A survey of volume per atom, minimum direct gap and density in crystals of two elements

For 8 crystals of two elements, the volume per atom, minimum direct gap and density were calculated with PBE+D3(BJ), using VASP. The results are collected in the table that follows. Mean atomic masses follow from the chemical formulas and are therefore not computed quantities.

```json
[
  {"crystal": "SeS (P2)", "volume per atom (Å³)": 24.13, "minimum direct gap (eV)": 1.07, "density (g/cm³)": 3.82, "mean atomic mass (u)": 56},
  {"crystal": "InTe (P-6m2)", "volume per atom (Å³)": 35.19, "minimum direct gap (eV)": 0.19, "density (g/cm³)": 5.72, "mean atomic mass (u)": 121},
  {"crystal": "CdBr2 (P6_3mc)", "volume per atom (Å³)": 28.99, "minimum direct gap (eV)": 2.79, "density (g/cm³)": 5.20, "mean atomic mass (u)": 91},
  {"crystal": "MgO (rock salt)", "volume per atom (Å³)": 9.27, "minimum direct gap (eV)": 4.80, "density (g/cm³)": 3.61, "mean atomic mass (u)": 20},
  {"crystal": "LaCl3 (P6_3/m)", "volume per atom (Å³)": 26.04, "minimum direct gap (eV)": 3.97, "density (g/cm³)": 3.91, "mean atomic mass (u)": 61},
  {"crystal": "BeO (rock salt)", "volume per atom (Å³)": 5.90, "minimum direct gap (eV)": 8.72, "density (g/cm³)": 3.52, "mean atomic mass (u)": 13},
  {"crystal": "BaCl2 (Pnma)", "volume per atom (Å³)": 29.42, "minimum direct gap (eV)": 5.05, "density (g/cm³)": 3.92, "mean atomic mass (u)": 69},
  {"crystal": "CaO (rock salt)", "volume per atom (Å³)": 13.68, "minimum direct gap (eV)": 4.01, "density (g/cm³)": 3.40, "mean atomic mass (u)": 28}
]
```

The table points to an inverse tendency: the mean atomic mass mostly declines as the minimum direct gap grows. The trend fails for BaCl2 against SeS: BaCl2 leads in minimum direct gap (5.05 eV against 1.07 eV), but its mean atomic mass is higher (69 u against 56 u). The minimum direct gap decreases without interruption in the series BeO 8.72 eV, MgO 4.80 eV, CaO 4.01 eV, in which one element descends through its group.